The table holds calculated Debye temperature and elastic constant C44. It covers 13 crystals that contain platinum. The calculations used PET-OMat-S in UPET.

```
crystal                elastic Debye temperature (K)  C44 (GPa)
PtPb2 (I4/mcm)                                   112        7.5
CuAgPt (half-Heusler)                            175       22.1
MnPtGe (P6_3/mmc)                                219       23.7
PdPt (P4/mmm)                                    225       64.2
Pd3Pt (Cu3Au type)                               243       68.8
Fe2Pd5Pt (P4/mmm)                                326       96.7
NiPt2Os (P4/mmm)                                 330      123.4
Al6PtRh4Ir (P4/mmm)                              351      103.2
Fe2Co3Pt (P-3m1)                                 361       64.5
Co2NiPt (I4/mmm)                                 393      118.5
Ni6PdPt (P4/mmm)                                 398      113.4
FeNi6Pt (Fm-3m)                                  431      128.2
Al4CoPtRu2 (P4/mmm)                              461      104.1
```

The elastic constant C44 ranges from 7.5 GPa for PtPb2 to 128.2 GPa for FeNi6Pt. As a rule, the Debye temperature is higher where the elastic constant C44 is higher. The rule is not strict.

An exception: NiPt2Os has a higher elastic constant C44 than Al4CoPtRu2 (123.4 GPa against 104.1 GPa). Its Debye temperature is lower all the same (330 K against 461 K). Fe2Pd5Pt is also an exception. Its elastic constant C44 is higher than that of Fe2Co3Pt, 96.7 GPa against 64.5 GPa. Yet its Debye temperature is lower: 326 K against 361 K. For the 4 crystals that contain nickel, the elastic constant C44 averages 120.9 GPa. The remaining crystals average 61.6 GPa.